Tabulated distance to the site's neighbours, density of states near the Fermi level and change in volume per atom for point defects in crystals that contain germanium

For 8 point defects in crystals that contain germanium, the distance to the site's neighbours, density of states near the Fermi level and change in volume per atom were calculated with r2SCAN+D3(BJ) in the unnamed plane-wave code, and the results are collected in the following table.

| crystal | crystal structure | defect | mean distance to neighbours (Å) | DOS within 0.4 eV of the Fermi level (states/eV per atom) | change in volume (%) |
|---|---|---|---|---|---|
| Sc5Ge3 | P6_3/mcm | Al-doped, cell of 32 atoms | 2.9853 | 0.58 | 0.7 |
| GeSeS | P-3m1 | Hf-doped, cell of 24 atoms | 2.5341 | 0.17 | 2.0 |
| Ti2SiGe | Pmmm | Ga-doped, −1.2% biaxial strain in the (100) plane, cell of 32 atoms | 2.7576 | 0.56 | 0.2 |
| Si2GeC | Pmn2_1 | 12.5% B | 2.0293 | 0.08 | 1.7 |
| TiSiGe | Fdd2 | 8.33% Zr | 2.7726 | 0.33 | 1.5 |
| BaMgAgGe2 | I-4m2 | Zn-doped, cell of 45 atoms | 2.6959 | 0.27 | 0.1 |
| Mo3Ge | Pm-3n | 4.17% W | 2.8546 | 0.47 | 0.1 |
| Si4GeC3 | P-43m | Ga-doped, cell of 64 atoms | 2.1359 | 0.12 | 0.3 |

In general, a larger distance to the site's neighbours is accompanied by a higher density of states near the Fermi level, although the relation is not strict. An exception is provided by TiSiGe with 8.33% Zr and Ga-doped Ti2SiGe. The distance to the site's neighbours is larger for TiSiGe with 8.33% Zr, at 2.7726 Å compared with 2.7576 Å, yet the density of states near the Fermi level of TiSiGe with 8.33% Zr is lower, at 0.33 states/eV per atom compared with 0.56 states/eV per atom.

Among the crystals listed, Al-doped Sc5Ge3 has the highest density of states near the Fermi level, at 0.58 states/eV per atom, whereas the lowest density of states near the Fermi level, 0.08 states/eV per atom, belongs to Si2GeC with 12.5% B. Although Ga-doped Ti2SiGe and TiSiGe with 8.33% Zr hardly differ in the distance to the site's neighbours, at 2.7576 Å and 2.7726 Å, a clear difference is seen in the density of states near the Fermi level, at 0.56 states/eV per atom and 0.33 states/eV per atom.